Listed here are 9 crystals that contain gallium with their shear modulus, bulk modulus and formation energy, as calculated with MACE-MPA-0+D3(BJ) in MACE.

```
crystal,shear modulus (GPa),bulk modulus (GPa),formation energy (eV/atom)
Ga2SeS4 (C2/m),15.09,27.6,-0.5057
Ga2In4Sb3P3 (Cm),23.33,57.2,-0.1255
AlGa3SbAs3 (R3m),30.56,66.8,-0.2661
Zn2Ga2CdO6 (R3m),32.93,146.4,-1.6704
Al3Ga2InAs5P (Cm),34.05,79.9,-0.3599
GaCu2BS4 (I-4),39.97,99.2,-0.5451
MgAl2Ga2CdO8 (Imm2),68.44,172.0,-2.5000
Sc3Zn2GaO8 (R-3m),71.64,172.7,-2.8137
YAlGa2O6 (R3),78.02,171.2,-2.7313
```

I see a general tendency for the formation energy to be lower in crystals whose bulk modulus is higher. Compare AlGa3SbAs3 and Ga2SeS4. Although the bulk modulus of AlGa3SbAs3 (66.8 GPa) is higher than that of Ga2SeS4 (27.6 GPa), the formation energy of AlGa3SbAs3 (-0.2661 eV/atom) is higher than that of Ga2SeS4 (-0.5057 eV/atom).